This table records the band gaps calculated for 10 crystals that contain magnesium. VASP was used with PBE0 throughout. The crystal structures had been relaxed with PBEsol before these calculations. The mean atomic mass in the table was not a result of the calculations but followed from the formula.

```
crystal             mean atomic mass (u)  band gap (eV)
MgH2 (rutile)                        8.8            5.5
Mg3ZnO4 (Pm-3m)                     25.3            4.9
Mg4Si2GeSnN8 (P1)                   28.5            4.9
Na4Mg2SeS3 (Fmm2)                   31.6            4.4
MgZn2O3 (R3)                        33.8            3.9
MgZn4CdO6 (R3)                      41.2            3.3
Mg3SbAs (Pmm2)                      53.9            1.7
MgSc4ZnSe8 (F-43m)                  64.4            2.2
MgSn2Br6 (P-31m)                    82.3            3.2
Mg2Pb2TeSe3 (R3m)                  103.4            2.3
```

In most cases, a larger band gap went with a lower mean atomic mass. MgSn2Br6 and Mg3SbAs went against this. With a band gap of 3.2 eV, MgSn2Br6 exceeded Mg3SbAs, at 1.7 eV, yet the mean atomic mass of MgSn2Br6 was 82.3 u and thus higher than the 53.9 u of Mg3SbAs. The band gap ranged from 1.7 eV for Mg3SbAs to 5.5 eV for MgH2.